The following table summarises calculated outward shift of the neighbours and maximum shift of a host atom for 10 manganese vacancies, obtained with SevenNet-0 in SevenNet.

```
crystal     crystal structure                                       defect  mean outward shift of neighbours (Å)  max. shift of a host atom (Å)
Mn2NiAuSb2                R3m   Mn vacancy (4-fold site), cell of 23 atoms                                -0.001                           0.03
Mn3NiF8                  P2/m   Mn vacancy (site 2 of 2), cell of 23 atoms                                 0.222                           0.32
MnInNi2               Heusler                 Mn vacancy, cell of 31 atoms                                 0.087                           0.11
MnS                      R-3m                 Mn vacancy, cell of 27 atoms                                 0.097                           0.10
MnF2                 P4_2/mnm                 Mn vacancy, cell of 23 atoms                                 0.265                           0.35
Mn2As                  P4/nmm  Mn vacancy (12-fold site), cell of 23 atoms                                -0.036                           0.21
Li2MnF4                  Cmmm                 Mn vacancy, cell of 27 atoms                                 0.237                           0.45
Mn2In2O7                Fd-3m                 Mn vacancy, cell of 43 atoms                                 0.160                           0.24
MnB2                   P6/mmm                 Mn vacancy, cell of 23 atoms                                -0.007                           0.01
Mn3O4                I4_1/amd   Mn vacancy (site 1 of 2), cell of 27 atoms                                 0.177                           0.38
```

Of the crystals listed, the Mn vacancy in MnF2 has the largest outward shift of the neighbours (0.265 Å), while the smallest outward shift of the neighbours belongs to the Mn vacancy in Mn2As (-0.036 Å). Sorting the crystals by outward shift of the neighbours reveals a general tendency for the maximum shift of a host atom to be larger where the outward shift of the neighbours is larger. The trend does not hold for every pair. For the Mn vacancy in Mn2NiAuSb2 the outward shift of the neighbours is -0.001 Å, larger than the -0.036 Å of the Mn vacancy in Mn2As, but the maximum shift of a host atom of the Mn vacancy in Mn2NiAuSb2 is 0.03 Å, which is smaller than the 0.21 Å found for the Mn vacancy in Mn2As. The 3 crystals that contain fluorine have a mean outward shift of the neighbours of 0.241 Å, while the mean for the remaining crystals is 0.068 Å.